### Table of net spin moment per atom and lattice parameter a for crystals of the Cu3Au type that contain iron

This table gives calculated net spin moment per atom and lattice parameter a for 7 crystals of the Cu3Au type that contain iron. The method is PBEsol, and the program is Quantum ESPRESSO 7.5. No calculation enters the mean atomic mass, which is fixed by the formula of each crystal.

| crystal | mean atomic mass (u) | net moment per atom (μB) | a (Å) |
|---|---|---|---|
| Fe3Ni | 56.56 | 1.63 | 3.516 |
| GaFe3 | 59.31 | 1.74 | 3.603 |
| Fe3Ge | 60.04 | 1.58 | 3.584 |
| Fe3Pd | 68.49 | 2.11 | 3.673 |
| Fe3Pt | 90.65 | 2.08 | 3.678 |
| FePd3 | 93.78 | 1.09 | 3.830 |
| FePt3 | 160.27 | 1.08 | 3.855 |

There is a tendency for the lattice parameter a to be larger in crystals whose mean atomic mass is higher. The tendency does not hold for Fe3Ge and GaFe3. The mean atomic mass of Fe3Ge is higher (60.04 u against 59.31 u), but its lattice parameter a is smaller (3.584 Å against 3.603 Å).

FePt3 has the largest lattice parameter a in the table, 3.855 Å, and Fe3Ni has the smallest, at 3.516 Å. The series Fe3Ni 3.516 Å, Fe3Pd 3.673 Å, Fe3Pt 3.678 Å replaces one element by the next one down its group. The lattice parameter a increases at every step.